## Density of states near the Fermi level and maximum atomic spin moment of point defects in crystals that contain cobalt: calculated values

Using the unnamed code with r2SCAN, I calculated the density of states near the Fermi level and maximum atomic spin moment of 9 point defects in crystals that contain cobalt, and these are the values. I used structures that had been relaxed beforehand with PBEsol.

| crystal | crystal structure | defect | DOS within 0.4 eV of the Fermi level (states/eV per atom) | max. spin moment of an atom (μB) |
|---|---|---|---|---|
| Co3Ru2Si5 | P4/mmm | Co-on-Si antisite (site 3 of 3), cell of 40 atoms | 0.293 | 1.622 |
| FeCo | CsCl type | B interstitial, cell of 33 atoms | 0.407 | 3.016 |
| FeCoB | Ima2 | Co-on-Fe antisite, +1.5% biaxial strain in the (001) plane, cell of 24 atoms | 0.533 | 2.501 |
| ZrTiCoSi2 | I-4m2 | Nb-doped, cell of 25 atoms | 0.596 | 1.306 |
| AlCo2 | P-3m1 | Co vacancy (next to 8 Co), cell of 35 atoms | 0.617 | 2.209 |
| Co3Ni4Sn4 | P3m1 | 6.25% Fe | 0.634 | 2.999 |
| Co7Cu3 | Amm2 | 14.3% Ni | 0.752 | 1.966 |
| NbCoCu | Imma | 25% Mn | 0.864 | 3.634 |
| CoNi4Ru3 | P2/m | Cu-doped, cell of 32 atoms | 1.146 | 2.106 |

Of all entries, NbCoCu with 25% Mn shows the largest maximum atomic spin moment, at 3.634 μB, while the smallest maximum atomic spin moment belongs to Nb-doped ZrTiCoSi2, at 1.306 μB. Knowing the maximum atomic spin moment of a crystal here says little about its density of states near the Fermi level.